## Crystals of space group I4/mmm that contain copper: mean nearest-neighbour distance, density of states near the Fermi level and density

Below are 10 crystals of space group I4/mmm that contain copper. For each one, the table shows the mean nearest-neighbour distance, density of states near the Fermi level and density that come out of our PBEsol calculations in Quantum ESPRESSO 7.5.

<table>
<tr><th>crystal</th><th>mean nearest-neighbour distance (Å)</th><th>DOS within 0.2 eV of the Fermi level (states/eV per atom)</th><th>density (g/cm³)</th></tr>
<tr><td>CoCu3</td><td>2.4910</td><td>1.193</td><td>9.35</td></tr>
<tr><td>Ca2CuCl2O2</td><td>2.3038</td><td>0.120</td><td>3.76</td></tr>
<tr><td>Al3Cu4</td><td>2.5078</td><td>0.192</td><td>6.24</td></tr>
<tr><td>Cu4Ag3</td><td>2.5683</td><td>0.297</td><td>10.08</td></tr>
<tr><td>Al2Cu</td><td>2.6028</td><td>0.364</td><td>4.58</td></tr>
<tr><td>Ni2Cu2Ir</td><td>2.4739</td><td>1.413</td><td>12.46</td></tr>
<tr><td>CuAuSn</td><td>2.6664</td><td>0.296</td><td>11.85</td></tr>
<tr><td>TlCu2Se2</td><td>2.6115</td><td>0.449</td><td>8.13</td></tr>
<tr><td>Ba2CuI2Cl4</td><td>2.6370</td><td>0.240</td><td>4.14</td></tr>
<tr><td>CuPt2</td><td>2.6267</td><td>1.236</td><td>18.19</td></tr>
</table>

Density and density of states near the Fermi level tend to move together here: a higher density usually comes with a higher density of states near the Fermi level. Take CuAuSn and TlCu2Se2. The density of CuAuSn is higher, 11.85 g/cm³ against 8.13 g/cm³, but its density of states near the Fermi level, 0.296 states/eV per atom, is lower than that of TlCu2Se2, 0.449 states/eV per atom.